For 13 crystals of space group P-3m1, the table gives the transverse speed of sound, mean nearest-neighbour distance and elastic constant C13. These are calculated values, obtained with PET-OMat-S in UPET. Unlike the other columns, the mean atomic mass comes from the formula alone and needs no calculation.

| crystal | transverse speed of sound (km/s) | mean nearest-neighbour distance (Å) | mean atomic mass (u) | C13 (GPa) |
|---|---|---|---|---|
| Zr2Nb4C3 | 2.97 | 2.2278 | 66 | 102.93 |
| Ni7RuSi4 | 2.89 | 2.3419 | 52 | 124.24 |
| Fe2Co3Ge | 2.89 | 2.4545 | 60 | 92.28 |
| Ni2Pd | 2.78 | 2.5059 | 75 | 115.87 |
| Fe3Co4Ni2Sn3 | 1.62 | 2.5700 | 73 | 105.38 |
| NiPdSn2 | 2.01 | 2.6472 | 101 | 82.77 |
| MgZn2Se2S | 2.61 | 2.6500 | 58 | 37.14 |
| NiPtSn2 | 1.99 | 2.6537 | 123 | 82.23 |
| LaAl2As2 | 2.44 | 2.6770 | 69 | 37.12 |
| ZrPdTe4 | 1.43 | 2.8145 | 118 | 18.49 |
| PdPtTe2 | 1.33 | 2.8198 | 139 | 74.05 |
| MnCdTe2 | 1.25 | 2.9514 | 106 | 37.82 |
| CdPb2Te3 | 1.27 | 3.1795 | 152 | 31.75 |

Crystals with a larger mean nearest-neighbour distance tend to have a lower elastic constant C13, though the trend has exceptions. There are exceptions, Ni2Pd among them. Its mean nearest-neighbour distance (2.5059 Å) is larger than that of Zr2Nb4C3 (2.2278 Å), while its elastic constant C13 (115.87 GPa) is higher than that of Zr2Nb4C3 (102.93 GPa). At 124.24 GPa, Ni7RuSi4 tops the table in elastic constant C13, while ZrPdTe4 sits at the bottom with 18.49 GPa. MgZn2Se2S and NiPtSn2 are almost equal in mean nearest-neighbour distance, at 2.6500 Å and 2.6537 Å. In elastic constant C13 they are clearly apart, at 37.14 GPa and 82.23 GPa. Among these crystals, 5 contain nickel. Their mean elastic constant C13 is 102.10 GPa, while the rest have a mean elastic constant C13 of 53.95 GPa.